For 9 crystals of space group P4/mmm that contain iodine, the band gap, minimum optical phonon frequency and maximum zone-centre phonon frequency without LO shift were calculated with PBEsol using the unnamed code, and the results are given below.

| crystal | band gap (eV) | min. optical phonon at Γ (cm⁻¹) | max. phonon at Γ, no LO shift (cm⁻¹) |
|---|---|---|---|
| SrCaSbI | 0.0 | 41.89 | 167 |
| MgZr2IN3 | 0.0 | 34.56 | 652 |
| RbPbI2Br | 1.2 | −32.64 | 103 |
| RbTlPb2I6 | 1.3 | −38.53 | 123 |
| CsKPb2I6 | 1.2 | −47.82 | 120 |
| RbKPb2I6 | 1.2 | −48.29 | 121 |
| KTlPb2I6 | 1.3 | −50.27 | 123 |
| Ba2NaTlI6 | 2.4 | −73.55 | 133 |
| NaTlPb2I6 | 1.3 | −77.03 | 124 |

The minimum optical phonon frequency ranges from −77.03 cm⁻¹ for NaTlPb2I6 to 41.89 cm⁻¹ for SrCaSbI. As a tendency, the minimum optical phonon frequency decreases as the band gap increases, so crystals with a larger band gap mostly show a lower minimum optical phonon frequency. Compared with RbKPb2I6, RbTlPb2I6 has a larger band gap (1.3 eV against 1.2 eV) but a higher minimum optical phonon frequency (−38.53 cm⁻¹ against −48.29 cm⁻¹), which runs against the trend. On average, the minimum optical phonon frequency is −49.10 cm⁻¹ for the 6 crystals that contain lead and 0.97 cm⁻¹ for the rest. Each step down the group in the series NaTlPb2I6 −77.03 cm⁻¹, KTlPb2I6 −50.27 cm⁻¹, RbTlPb2I6 −38.53 cm⁻¹ leads to a higher minimum optical phonon frequency. In the phonon table, negative frequencies stand for imaginary frequencies. They show that the structure is not stable in this form.